Band gap, formation energy and mean nearest-neighbour distance of crystals of space group R3 that contain nitrogen

This memo covers 11 crystals of space group R3 that contain nitrogen. For each one the table gives the band gap, formation energy and mean nearest-neighbour distance, calculated with r2SCAN in VASP 6.6.1.

| crystal | band gap (eV) | formation energy (eV/atom) | mean nearest-neighbour distance (Å) |
|---|---|---|---|
| CsCdN3O6 | 2.75 | -0.725 | 1.532 |
| AlB5N6 | 5.77 | -1.229 | 1.592 |
| Zr3Ge3N8 | 2.59 | -0.816 | 1.892 |
| In5BN6 | 0.45 | -0.110 | 1.913 |
| AlGa5N6 | 2.71 | -0.847 | 1.923 |
| Ga2AsN3 | 0.00 | 0.067 | 1.949 |
| Ga2InN3 | 1.19 | -0.441 | 1.980 |
| Ga3PN2 | 0.49 | -0.392 | 2.029 |
| GaIn5N6 | 0.29 | -0.198 | 2.071 |
| ScIn5N6 | 0.92 | -0.421 | 2.140 |
| Cd2Ge2I3N3 | 0.00 | 0.151 | 2.299 |

Crystals with a higher formation energy tend to have a smaller band gap, though not in every case. I find that CsCdN3O6 and Zr3Ge3N8 break the tendency. CsCdN3O6 has the higher formation energy (-0.725 eV/atom to -0.816 eV/atom), while its band gap, 2.75 eV, is larger than that of Zr3Ge3N8, 2.59 eV. No crystal in the table exceeds Cd2Ge2I3N3 in formation energy (0.151 eV/atom), and none falls below AlB5N6 (-1.229 eV/atom).